# Calculated effective hole mass and band gap of crystals that contain titanium

Using VASP with LAK, we computed the effective hole mass and band gap for a set of 9 crystals that contain titanium, listed in the table that follows. The crystal structures were relaxed beforehand with r2SCAN. The mean atomic mass in the table is not a calculated result but follows directly from each formula.

```
crystal           structure  hole mass (mₑ)  band gap (eV)  mean atomic mass (u)
HfTiO4             P2_12_12           1.702          3.275                 48.39
Sr2HfTiO6              Pmm2           1.309          2.832                 49.76
TiSiO4                I-4m2           3.595          2.595                 23.32
TiSiGe2O8              Cmmm           1.542          2.393                 29.10
BaTiO3     cubic perovskite           1.217          2.333                 46.64
ZrTiO4                 R-3m           0.736          2.277                 33.85
TiSi2GeO8                Pm           1.532          1.986                 25.39
ZrTiSn2O6              P4mm           0.537          1.973                 47.25
TiSi4C5                 R3m           0.828          1.428                 22.03
```

Sorting the table by band gap shows that the effective hole mass mostly increases along with it, in the sense that a larger band gap tends to go with a larger effective hole mass. An exception to this trend shows up with Sr2HfTiO6 and TiSiGe2O8. Although Sr2HfTiO6 has the larger band gap of the two (2.832 eV against 2.393 eV), its effective hole mass is smaller, at 1.309 mₑ against 1.542 mₑ. Among these crystals, TiSiO4 has the largest effective hole mass, at 3.595 mₑ, while ZrTiSn2O6 has the smallest effective hole mass, at 0.537 mₑ.